Volume per atom and band gap in crystals of four elements, calculated values

The table holds 9 crystals of four elements. It lists their volume per atom and band gap. The unnamed code was used to compute these with r2SCAN.

| crystal | volume per atom (Å³) | band gap (eV) |
|---|---|---|
| ZrTiSi3Ge (C2) | 15.78 | 0.00 |
| SrPtTeO6 (P312) | 14.23 | 2.72 |
| TaRe3Te4S4 (R3m) | 22.35 | 0.00 |
| Li4GeCO6 (C2) | 9.76 | 5.03 |
| CaGeCO (P3m1) | 17.08 | 0.00 |
| ZnSnPF (P4/mmm) | 18.83 | 0.00 |
| ZnInCuSb2 (Pmmm) | 22.88 | 0.00 |
| ZnCdSi2Bi4 (I-4) | 32.11 | 0.00 |
| Hf2ZnIN3 (P4/mmm) | 15.00 | 0.00 |

Crystals with a larger band gap mostly have a smaller volume per atom. This is a tendency, not a strict rule. ZnCdSi2Bi4 has the largest volume per atom in the table, at 32.11 Å³. Li4GeCO6 has the smallest, at 9.76 Å³. The mean volume per atom is 13.69 Å³ for the 3 crystals that contain oxygen. It is 21.16 Å³ for the others.